# Table of minimum direct gap and ionisation energy for films that contain aluminium

The table below lists the minimum direct gap and ionisation energy of 9 films that contain aluminium. All values were calculated with AM05 in Quantum ESPRESSO. The crystal structures had been relaxed beforehand with a different method, PBE.

```
crystal         crystal structure                     film  minimum direct gap (eV)  ionisation energy (eV)
AlP(10-10)               wurtzite                   13.5 Å                     1.86                   5.595
Al6As5P(10-10)               P31m                   18.1 Å                     1.62                   5.269
Al2InAs2P(100)               Imm2                    8.2 Å                     1.53                   5.236
AlAs(110)                       –  10 Å, As at the surface                     1.28                   5.297
Al5As3P2(110)                   –   10 Å, P at the surface                     1.23                   5.358
Al2GaAs2P(010)                 Cm                   10.0 Å                     1.21                   5.242
Al5Sb2As3(110)                  –  10 Å, Sb at the surface                     1.05                   4.704
Sc2AlN3(001)                 Immm                   18.5 Å                     0.66                   3.282
ScAlInN3(001)                   –  13 Å, In at the surface                     0.42                   3.297
```

Where the minimum direct gap is larger, the ionisation energy is usually higher too. Al6As5P(10-10) and Al5As3P2(110) form an exception. The minimum direct gap of Al6As5P(10-10) (1.62 eV) is larger than that of Al5As3P2(110) (1.23 eV). Even so, the ionisation energy of Al6As5P(10-10) (5.269 eV) is lower than that of Al5As3P2(110) (5.358 eV).